The following table collects band gap, effective electron mass and maximum atomic spin moment for 9 crystals that contain manganese. These are calculated values, obtained with PBEsol using GPAW. We should keep in mind that the mean atomic mass is taken from the formula. It is not a calculated result.

\begin{tabular}{lrrrr}
\hline
crystal & mean atomic mass (u) & band gap (eV) & electron mass (mₑ) & max. spin moment of an atom (μB) \\
\hline
Mn2BiSbSe4I2 (Cm) & 101 & 0.32 & 0.91 & 4.152 \\
MnZnAl4Te8 (C2) & 89 & 0.43 & 0.51 & 4.004 \\
MnAl2Te4 (Fmm2) & 88 & 0.43 & 0.69 & 3.991 \\
Mn2CuBiSe4 (Cm) & 87 & 0.33 & 0.89 & 3.873 \\
Mn2TeSe (Cm) & 79 & 0.77 & 1.61 & 3.910 \\
MnTl4SnF12 (R-3m) & 68 & 2.16 & 7.84 & 2.667 \\
CsMnCl3 (R-3m) & 59 & 0.97 & 1.40 & 4.317 \\
CsRbMnH6 (F-43m) & 31 & 2.36 & 2.80 & 3.001 \\
Ca2TiMnO6 (Fm-3m) & 28 & 0.73 & 0.52 & 2.553 \\
\hline
\end{tabular}

The effective electron mass ranges from 0.51 mₑ for MnZnAl4Te8 to 7.84 mₑ for MnTl4SnF12. If we compare the band gap with the effective electron mass, we see a general tendency for a larger band gap to come with a larger effective electron mass. An exception is Ca2TiMnO6. Its band gap (0.73 eV) is larger than that of Mn2BiSbSe4I2 (0.32 eV), while its effective electron mass (0.52 mₑ) is smaller than that of Mn2BiSbSe4I2 (0.91 mₑ).